## Computed shear modulus and volume per atom for crystals of space group P-6m2

Here I report calculated shear modulus and volume per atom for 15 crystals of space group P-6m2. All values come from MACE-MPA-0 calculations carried out in MACE 0.3.16.

| crystal | shear modulus (GPa) | volume per atom (Å³) |
|---|---|---|
| TiTaSi2 | 34 | 15.461 |
| BaLiBi | 13 | 34.608 |
| ScAlIn2O6 | 69 | 12.273 |
| MgScAu6 | 30 | 18.185 |
| ScTaBO | 117 | 11.822 |
| In2Ni3Ag | 41 | 17.231 |
| Cr3Co3Bi2 | 17 | 15.207 |
| NdGaGe | 46 | 22.230 |
| Y2AgAuO4 | 30 | 17.170 |
| HfTa8AlC6 | 94 | 13.081 |
| LaYSc2O6 | 62 | 14.540 |
| NiPdRu2Si2 | 39 | 12.838 |
| Ni3AgBi | 15 | 16.508 |
| Cu6RhIr | 49 | 12.650 |
| Y2MnNiO6 | 56 | 12.906 |

Across the table, the volume per atom and the shear modulus broadly move in opposite directions. Compare NdGaGe and Cr3Co3Bi2. The volume per atom of NdGaGe is larger (22.230 Å³ against 15.207 Å³), but its shear modulus is higher (46 GPa against 17 GPa), contrary to the tendency.